### Computed density and lattice parameter a of crystals of space group P31m that contain phosphorus

Using VASP with PBEsol, we computed the density and lattice parameter a of 9 crystals of space group P31m that contain phosphorus. The results are listed in the table.

| crystal | density (g/cm³) | a (Å) |
|---|---|---|
| Al6PN5 | 3.10 | 5.605 |
| In6Sb2AsP3 | 5.29 | 7.480 |
| In6SbAs2P3 | 5.26 | 7.394 |
| Al2In3BSb3P3 | 4.78 | 7.163 |
| YSc3Ga3In2P9 | 4.65 | 6.466 |
| AlGa2In3P6 | 4.24 | 6.911 |
| Al6Sb3As2P | 3.84 | 7.186 |
| Al3GaB2P6 | 2.90 | 6.244 |
| Sr3Zn6Sb3As2P | 5.58 | 7.469 |

Of all the crystals in the table, Sr3Zn6Sb3As2P had the highest density (5.58 g/cm³), and Al3GaB2P6 had the lowest density (2.90 g/cm³). I found that a larger lattice parameter a usually went together with a higher density. Al6Sb3As2P and YSc3Ga3In2P9 went against this. With 7.186 Å, Al6Sb3As2P had a larger lattice parameter a than YSc3Ga3In2P9, which had 6.466 Å. Even so, the density of Al6Sb3As2P, 3.84 g/cm³, was lower than that of YSc3Ga3In2P9, 4.65 g/cm³. The mean density was 3.77 g/cm³ for the 5 crystals that contain aluminium and 5.20 g/cm³ for the remaining ones.

Calculations like these said nothing about whether the crystals can all be made. Some of them have never been more than paper structures.